This table holds calculated defect formation energy and maximum shift of a host atom for 10 point defects in crystals that contain gallium. The calculations used LDA and were run in the unnamed code.

| crystal | crystal structure | defect | defect formation energy (eV) | max. shift of a host atom (Å) |
|---|---|---|---|---|
| GaAlAs2 | Cm | As-on-Ga antisite (site 3 of 3), cell of 24 atoms | 2.0 | 0.15 |
| GaInSbAs | R3m | Sb interstitial, cell of 53 atoms | 2.2 | 1.68 |
| Ga4PN3 | P-43m | N-on-P antisite, cell of 64 atoms | −2.0 | 0.24 |
| Ga2BiAs | R3m | Ga interstitial, cell of 29 atoms | 1.3 | 0.12 |
| Al5GaAs3P2N | Cm | P-on-As antisite (site 2 of 3), cell of 36 atoms | −0.3 | 0.07 |
| GaAgO2 | P3m1 | Ag vacancy, cell of 35 atoms | 0.8 | 0.13 |
| AlGaO3 | R3c | Al-on-Ga antisite, cell of 40 atoms | −3.0 | 0.06 |
| ScGa2N3 | P3m1 | Li interstitial, cell of 49 atoms | 1.4 | 0.11 |
| AlGaBiAs | R3m | Ga vacancy, cell of 27 atoms | 1.7 | 0.72 |
| Al3GaO6 | R3 | Li interstitial, cell of 41 atoms | 2.2 | 0.30 |

The maximum shift of a host atom ranges from 0.06 Å for the Al-on-Ga antisite in AlGaO3 to 1.68 Å for the Sb interstitial in GaInSbAs. The maximum shift of a host atom and the defect formation energy tend to increase together in this table. The tendency does not hold for the N-on-P antisite in Ga4PN3 and the Li interstitial in ScGa2N3. Here the N-on-P antisite in Ga4PN3 has the larger maximum shift of a host atom, 0.24 Å against 0.11 Å, but a lower defect formation energy, −2.0 eV against 1.4 eV.

Defect energies are given for neutral defects. Atoms are exchanged with the pure elements.